Calculated density, volume per atom and minimum direct gap for crystals of space group R3m

The table below lists the density, volume per atom and minimum direct gap of 10 crystals of space group R3m, calculated with GFN1-xTB in tblite 0.8.0. Note the mean atomic mass column: it comes straight from the formula rather than from the calculations.

```
crystal	density (g/cm³)	volume per atom (Å³)	mean atomic mass (u)	minimum direct gap (eV)
ScB4N5	3.882	6.8	15.82	0.52
WSe2	10.091	18.7	113.93	2.03
SiGe	3.613	23.1	50.36	0.33
BN	2.229	9.2	12.41	4.04
AlB4P4N	2.869	12.0	20.81	1.16
Si3Ge2	3.331	22.9	45.90	1.03
HfSi2N4	6.818	10.1	41.53	1.41
W3MoS8	7.346	17.0	75.33	1.97
W2SeS3	8.698	17.3	90.47	1.71
AlB4As4N	4.990	12.8	38.39	1.14
```

At the top of the range for volume per atom is SiGe, with 23.1 Å³. At the bottom is ScB4N5, with 6.8 Å³. There is a general tendency for the volume per atom to rise with the mean atomic mass: a higher mean atomic mass mostly goes with a larger volume per atom. Compare WSe2 with SiGe: WSe2 has the higher mean atomic mass (113.93 u against 50.36 u) but the smaller volume per atom (18.7 Å³ against 23.1 Å³). Of the crystals in the table, 5 contain nitrogen. Their mean volume per atom is 10.2 Å³, whereas that of the rest is 19.8 Å³.